# A table of band gaps for crystals of three elements

We calculated the band gaps of 12 crystals of three elements with WC, using FLEUR, and list them in the table. The calculations use crystal structures that had already been relaxed with another method, rVV10. Unlike the other columns, the mean atomic mass is not calculated but taken from the chemical formula.

```
crystal    structure  mean atomic mass (u)  band gap (eV)
ReMoTe4        P-6m2                132.09          0.000
W3MoTe8        P-6m2                139.02          0.751
Ge2Sb2Te5      P-3m1                114.09          0.303
CdSnO2          P4mm                 65.78          0.722
CdGe2Br6       P-3m1                 81.90          2.071
WMoTe4         P-6m2                131.70          0.742
W3MoSe8        P-6m2                106.60          0.879
CuSnO2          P4mm                 53.56          0.000
MoPBr          P-6m2                 68.94          0.000
CdGe2I6        P-3m1                113.23          1.819
Ge2SeS        Pmn2_1                 64.07          0.963
TiPdS4          P2/m                 47.09          0.000
```

For these crystals, there is no evident connection between the band gap and the mean atomic mass. Among the crystals, 3 contain cadmium. Their band gap averages 1.537 eV, while that of the others averages 0.404 eV.